Calculated band gaps of 11 crystals of space group P3m1 that contain phosphorus. Method PBEsol, program FLEUR MaX-R8.1. Prior structure relaxation: PBE. Unlike the other columns, mean atomic mass follows directly from the formula.

| crystal | band gap (eV) | mean atomic mass (u) |
|---|---|---|
| In3SbAsP | 0.000 | 95.35 |
| CrWP2 | 0.000 | 74.45 |
| Ga3SbAsP | 0.000 | 72.80 |
| AlGaSbP | 0.000 | 62.36 |
| K2Sn2SbP | 0.218 | 78.06 |
| B2PN | 0.296 | 16.65 |
| Ga3As2P | 0.460 | 65.00 |
| Al3SbAsP | 0.512 | 51.43 |
| Ga2AsP | 0.644 | 61.34 |
| Al2InP3 | 1.217 | 43.62 |
| Al3AsP2 | 1.257 | 36.30 |

Despite close mean atomic mass values of 62.36 u and 61.34 u, AlGaSbP and Ga2AsP differ clearly in band gap: 0.000 eV and 0.644 eV. On the whole, the higher the mean atomic mass, the smaller the band gap. For Ga2AsP the mean atomic mass is higher than for B2PN (61.34 u, 16.65 u), but the band gap is larger (0.644 eV, 0.296 eV). The same holds for K2Sn2SbP against AlGaSbP, where the mean atomic mass is higher for K2Sn2SbP (78.06 u against 62.36 u) while the band gap is larger (0.218 eV against 0.000 eV).